### Calculated volume per atom, density and formation energy of crystals of space group P6_3/mmc

Listed below are the volume per atom, density and formation energy of 10 crystals of space group P6_3/mmc. The numbers come from calculations with PBEsol as the method and VASP as the code. Unlike the other columns, the mean atomic mass needs no calculation. It is fixed by the chemical formula.

| crystal | volume per atom (Å³) | density (g/cm³) | mean atomic mass (u) | formation energy (eV/atom) |
|---|---|---|---|---|
| TiMo3N4 | 9.7 | 8.377 | 48.97 | -0.9246 |
| NiAuO2 | 11.2 | 10.710 | 71.92 | -0.6299 |
| Re2N | 11.3 | 18.867 | 128.81 | -0.1039 |
| Co2Mo | 11.5 | 10.261 | 71.27 | -0.0270 |
| CaRuO3 | 11.7 | 5.356 | 37.83 | -1.8098 |
| Hf4Al3C6 | 11.8 | 9.384 | 66.69 | -0.7044 |
| LiAu3 | 15.9 | 15.609 | 149.46 | -0.3528 |
| Ti2Al | 16.1 | 4.228 | 40.91 | -0.3130 |
| ZrCd2 | 20.5 | 8.528 | 105.35 | -0.0608 |
| YbMg2 | 27.2 | 4.505 | 73.89 | -0.0889 |

As a rule, where the density is higher, the mean atomic mass is higher too. The density of Hf4Al3C6 is higher than that of YbMg2, 9.384 g/cm³ compared with 4.505 g/cm³, and still its mean atomic mass is lower: 66.69 u for Hf4Al3C6, 73.89 u for YbMg2.

Although the atoms of YbMg2 are heavier, it is the less dense of the two because they take up more room: 27.2 Å³ per atom against 11.8 Å³ for Hf4Al3C6. Of all crystals in the table, Re2N has the highest density, at 18.867 g/cm³, and Ti2Al the lowest, at 4.228 g/cm³. Although TiMo3N4 (8.377 g/cm³) and ZrCd2 (8.528 g/cm³) hardly differ in density, the mean atomic mass is 48.97 u for the first and 105.35 u for the second.